The table below lists the change in volume per atom, distance to the site's neighbours, substitution energy and density of states near the Fermi level of 7 lead-doped crystals, all calculated with PBEsol in VASP.

| crystal | crystal structure | defect | change in volume (%) | mean distance to neighbours (Å) | substitution energy (eV) | DOS within 0.4 eV of the Fermi level (states/eV per atom) |
|---|---|---|---|---|---|---|
| PtBiSb | R3 | Pb-doped, cell of 24 atoms | 0.683 | 2.80 | 0.72 | 0.339 |
| ZrGaCo2 | Heusler | Pb-doped, cell of 32 atoms | 2.125 | 2.68 | 1.68 | 0.591 |
| Hf2Ti6CN7 | I4/mmm | Pb-doped, cell of 32 atoms | 4.350 | 2.35 | 8.63 | 0.394 |
| LiBi | P4/mmm | Pb-doped, cell of 32 atoms | -0.243 | 3.22 | 0.20 | 0.326 |
| In2Au2SnSb | Pmm2 | Pb-doped, cell of 24 atoms | 1.124 | 3.20 | 0.28 | 0.413 |
| Ga2InSb2As | P3m1 | Pb-doped, cell of 24 atoms | 3.143 | 2.85 | 0.74 | 0.151 |
| AlIn3PN3 | P3m1 | Pb-doped, cell of 32 atoms | 1.465 | 2.29 | 2.06 | 0.151 |

At the top of the range for change in volume per atom stood Pb-doped Hf2Ti6CN7 with 4.350 %, and at the bottom stood Pb-doped LiBi with -0.243 %. A larger change in volume per atom tended to go with a higher substitution energy in this table. Against this tendency, the substitution energy of Pb-doped Ga2InSb2As (0.74 eV) was lower than that of Pb-doped AlIn3PN3 (2.06 eV), even though Pb-doped Ga2InSb2As had the larger change in volume per atom (3.143 % against 1.465 %). Energies of the neutral defects were referenced to the pure elements, with which atoms were exchanged.